# Table of minimum direct gap and density for crystals that contain sulfur

The table lists minimum direct gap and density for 10 crystals that contain sulfur, calculated at the vdW-DF-cx level with SIESTA.

```
crystal       structure  minimum direct gap (eV)  density (g/cm³)
GePbSeS             R3m                     0.24             6.61
ZrPtS4             P2/m                     0.73             5.84
BaCu2S2          I4/mmm                     0.45             5.80
ZrHf2S6             R-3                     1.40             5.49
ZnPbS2              R3m                     1.55             5.31
Zn4TeSe2S          Pmm2                     1.22             5.19
Ba2S3            I4_1md                     1.29             4.38
Rb2Ni3S4           Fmmm                     0.78             4.18
ZnS                 R3m                     2.37             4.16
K2S        antifluorite                     2.69             1.81
```

Crystals with a larger minimum direct gap mostly have a lower density, though not without exception. Compare ZrHf2S6 with Rb2Ni3S4: the minimum direct gap is 1.40 eV against 0.78 eV, while the density is 5.49 g/cm³ against 4.18 g/cm³, so the density of ZrHf2S6 is higher despite its larger minimum direct gap. The minimum direct gaps span 0.24 eV (GePbSeS) to 2.69 eV (K2S).